### Table of Grüneisen parameters for crystals of space group F-43m

This exercise uses calculated data for 6 crystals of space group F-43m. The table gives Grüneisen parameters, obtained with PBEsol in Quantum ESPRESSO. Note on the mass column: it comes from the formula alone, not from the calculations.

| crystal | Grüneisen parameter at 300 K | mean atomic mass (u) |
|---|---|---|
| Li2AlPd | 1.5 | 37 |
| Li2GaPd | 1.6 | 48 |
| Li2AgGe | 1.6 | 49 |
| Li2InPd | 1.5 | 59 |
| Li2InAu | 1.7 | 81 |
| Li2PtSb | 1.9 | 83 |

A group series is Li2AlPd 1.5, Li2GaPd 1.6, Li2InPd 1.5. Here one element moves down its group. The Grüneisen parameter, however, follows no steady trend. The Grüneisen parameter and the mean atomic mass go roughly hand in hand here. A larger Grüneisen parameter generally comes with a higher mean atomic mass.

An example against the trend is Li2GaPd compared with Li2InPd. With 1.6 against 1.5, Li2GaPd has the larger Grüneisen parameter. Its mean atomic mass, however, is lower: 48 u against 59 u. We now average the Grüneisen parameter over two groups. For the 3 crystals that contain palladium, the mean is 1.5. For all others it is 1.7.